This table gives calculated values of the effective hole mass and effective electron mass for 7 crystals that contain hafnium. The calculations were carried out with LAK in VASP 6.6.1. The crystal structures were relaxed beforehand with a different method, r2SCAN. The mean atomic mass needs no calculation, since it is determined by the formula of each crystal.

```
crystal,structure,hole mass (mₑ),mean atomic mass (u),electron mass (mₑ)
HfSe2,Pca2_1,0.312,112.1,0.97
ZrHfPb2O6,Amm2,0.622,78.0,0.35
ZrHfPb2O6,P4mm,0.626,78.0,0.34
Zr3HfO8,Pmmm,1.966,48.3,0.94
ZrHfTi2O8,C2/m,1.977,41.1,1.01
ZrHf2SiO8,Cmmm,2.289,50.4,1.09
ZrHfO4,P2_12_12,2.655,55.6,1.63
```

- In this set, ZrHfO4 stands at the top in effective electron mass, with 1.63 mₑ, and ZrHfPb2O6 (P4mm) at the bottom, with 0.34 mₑ.
- The effective hole mass and the effective electron mass tend to rise together: most crystals with a larger effective hole mass also have a larger effective electron mass.
- The comparison of ZrHfPb2O6 (P4mm) with HfSe2 runs against this pattern. Although ZrHfPb2O6 (P4mm) has a larger effective hole mass (0.626 mₑ versus 0.312 mₑ), its effective electron mass of 0.34 mₑ is smaller than that of HfSe2 (0.97 mₑ).

It should be kept in mind that such calculations do not establish whether each of these crystals can be synthesized. Some are known only as theoretical structures.